The table lists 10 crystals of space group R3 that contain arsenic with their shear modulus, elastic constant C13, volume per atom and bulk modulus. Every value comes from my PET-OMat-S calculations in UPET.

| crystal | shear modulus (GPa) | C13 (GPa) | volume per atom (Å³) | bulk modulus (GPa) |
|---|---|---|---|---|
| In7As6P | 26.69 | 26 | 29.2 | 49.2 |
| V3Al3As8 | 12.32 | 41 | 25.4 | 49.2 |
| AlGa5As6 | 38.35 | 24 | 23.8 | 59.9 |
| TaWMoAs3 | 107.86 | 142 | 16.8 | 184.3 |
| In8AsN7 | 45.94 | 73 | 16.2 | 98.3 |
| SrFeReAsO6 | 14.35 | 40 | 13.6 | 70.0 |
| SrFeSnAsO6 | 42.36 | 32 | 13.5 | 77.9 |
| Cr2BiAsO6 | 54.42 | 80 | 12.6 | 118.5 |
| SrMnFeAsO6 | 63.47 | 39 | 12.3 | 94.3 |
| Li2TaAsO6 | 118.17 | 103 | 9.8 | 151.9 |

Where the volume per atom is larger, the shear modulus is mostly lower. Compare TaWMoAs3 with SrFeSnAsO6. The volume per atom of TaWMoAs3 is 16.8 Å³, that of SrFeSnAsO6 13.5 Å³, but the shear modulus of TaWMoAs3, 107.86 GPa, is higher than that of SrFeSnAsO6, 42.36 GPa. If I take only the 5 crystals that contain oxygen, the volume per atom averages 12.4 Å³. The others average 22.3 Å³.